### Crystals that contain tungsten: formation energy and mean nearest-neighbour distance

The table holds calculated formation energy and mean nearest-neighbour distance. It covers 15 crystals that contain tungsten. The method is rev-vdW-DF2, and the program is CP2K.

```
crystal    structure  formation energy (eV/atom)  mean nearest-neighbour distance (Å)
WSnSe4          P3m1                      -0.169                               2.6578
W3SnSe8         Pmm2                      -0.268                               2.5770
WGe2          I4/mmm                       0.157                               2.7088
ReW2MoSe8         Pm                      -0.433                               2.5522
WAsBr          P-6m2                       0.181                               2.6518
W3MoSe4S4         Pm                      -0.812                               2.4611
WSe3          P6/mmm                       0.268                               2.4767
TaW3            Cmmm                      -0.058                               2.7397
TiWMoSi6        Fmm2                      -0.377                               2.6320
WSnS4           P2/m                      -0.543                               2.4531
WMo3Te8         Pmm2                      -0.136                               2.7576
NbW3Se8        P-6m2                      -0.599                               2.5694
TiWMo2Se8         Pm                      -0.633                               2.5579
NbWS4          P-6m2                      -1.106                               2.4521
TiWMo2S8          Pm                      -1.030                               2.4154
```

Crystals with a higher formation energy mostly have a larger mean nearest-neighbour distance as well. WSe3 and WSnSe4 are one exception to this. The formation energy of WSe3 is higher (0.268 eV/atom against -0.169 eV/atom). Its mean nearest-neighbour distance is smaller (2.4767 Å against 2.6578 Å). WAsBr and WMo3Te8 likewise break the pattern. The formation energy is higher for WAsBr (0.181 eV/atom) than for WMo3Te8 (-0.136 eV/atom). The mean nearest-neighbour distance of WAsBr (2.6518 Å) is still smaller than that of WMo3Te8 (2.7576 Å). The mean nearest-neighbour distance ranges from 2.4154 Å for TiWMo2S8 to 2.7576 Å for WMo3Te8.